**Table of shear modulus and elastic constant C44 for crystals of three elements**

This table reports calculated shear modulus and elastic constant C44 for 9 crystals of three elements. The calculations were made with SevenNet-l3i5+D3(BJ) in SevenNet.

```
crystal,shear modulus (GPa),C44 (GPa)
Rb3Mo2Cl9 (P6_3/mmc),6.4,3.94
Cs3CdCl5 (I4/mcm),6.7,9.17
BiSbS3 (R3m),20.4,27.51
Cd3Br4F2 (I4/mmm),9.7,3.35
AlB5As6 (P-6m2),21.9,4.48
GaInAs2 (P3m1),24.4,21.75
Sn3SeS5 (P3m1),18.9,9.77
GaInP2 (P3m1),32.5,27.19
GaInN2 (P3m1),63.6,54.02
```

GaInN2 has the highest elastic constant C44 in the table, at 54.02 GPa, while Cd3Br4F2 has the lowest, at 3.35 GPa. As a tendency, the shear modulus and the elastic constant C44 rise together: the crystals whose shear modulus is higher are mostly those whose elastic constant C44 is higher. Compared with Sn3SeS5, AlB5As6 has a higher shear modulus, 21.9 GPa against 18.9 GPa. Its elastic constant C44, however, is lower: 4.48 GPa for AlB5As6 and 9.77 GPa for Sn3SeS5. For GaInN2 54.02 GPa, GaInP2 27.19 GPa, GaInAs2 21.75 GPa, which varies only one element down a group of the periodic table, the elastic constant C44 falls from each member to the next. Taking the 3 crystals that contain indium as a group, I obtain a mean elastic constant C44 of 34.32 GPa, against 9.70 GPa for all other entries.